The table lists 11 crystals of space group C2 that contain nitrogen. For each, the Debye temperature and volume per atom come from PET-OMat-S calculations run in UPET 0.3.1.

| crystal | elastic Debye temperature (K) | volume per atom (Å³) |
|---|---|---|
| Si3Ge3N8 | 789.95 | 10.67 |
| Sc3Al2InN6 | 755.40 | 10.78 |
| Sc3B5N8 | 652.83 | 10.23 |
| Ta3Nb3PN5 | 573.14 | 11.91 |
| Ta3Nb3C2N4 | 561.21 | 11.85 |
| Ta3Nb3C4N2 | 541.85 | 12.07 |
| Ge3Sn3N8 | 462.16 | 13.49 |
| Ta2Nb4CN2 | 437.22 | 13.86 |
| Si3Pb3N8 | 394.61 | 13.43 |
| Mg3ZnC4N8 | 393.62 | 14.12 |
| Mg3Zn3In4N8 | 309.24 | 14.23 |

- Crystals with a higher Debye temperature mostly have a smaller volume per atom, though not without exceptions.
- Compare Si3Ge3N8 with Sc3B5N8: Debye temperature 789.95 K against 652.83 K, volume per atom 10.67 Å³ against 10.23 Å³. The Debye temperature of Si3Ge3N8 is higher, and still its volume per atom is larger.
- The volume per atom is largest for Mg3Zn3In4N8 (14.23 Å³) and smallest for Sc3B5N8 (10.23 Å³).